Calculated with HSEsol in VASP 6.6.1, the minimum direct gaps of 17 crystals that contain oxygen are collected in the table below. All calculations start from structures previously relaxed with PBE. The column of mean atomic mass needs no calculation, since it follows from the formula.

| crystal | structure | mean atomic mass (u) | minimum direct gap (eV) |
|---|---|---|---|
| GeC2O6 | C222 | 21.41 | 5.80 |
| Si2GeSnO8 | Cmm2 | 31.29 | 3.95 |
| Ca2ZrTiO6 | Fm-3m | 31.52 | 3.88 |
| Ti3SnO8 | P3m1 | 32.53 | 4.95 |
| ScGaO3 | C2/m | 32.54 | 4.98 |
| HfTi3O8 | Pmmm | 37.51 | 3.26 |
| CaZn3O4 | Pm | 37.53 | 2.79 |
| CaTi2PbO6 | Pmm2 | 43.90 | 4.31 |
| TaVO5 | C2/m | 44.56 | 2.86 |
| Sr2HfTiO6 | Amm2 | 49.76 | 4.76 |
| MgHfO3 | R3c | 50.16 | 6.74 |
| SnO2 | P3_121 | 50.24 | 3.33 |
| HfSn3O8 | P2 | 55.22 | 3.60 |
| Ba2HfTiO6 | Amm2 | 59.70 | 4.61 |
| La3LuO6 | Cm | 68.77 | 5.35 |
| HfO2 | P4_2/mnm | 70.16 | 5.41 |
| ScBi3O6 | P-3m1 | 76.79 | 2.38 |

Among these crystals, MgHfO3 has the largest minimum direct gap, at 6.74 eV, while ScBi3O6 has the smallest, at 2.38 eV. No clear link between the mean atomic mass and the minimum direct gap appears among these crystals. Although the mean atomic mass of MgHfO3 (50.16 u) is close to that of SnO2 (50.24 u), the minimum direct gaps are clearly apart, 6.74 eV and 3.33 eV.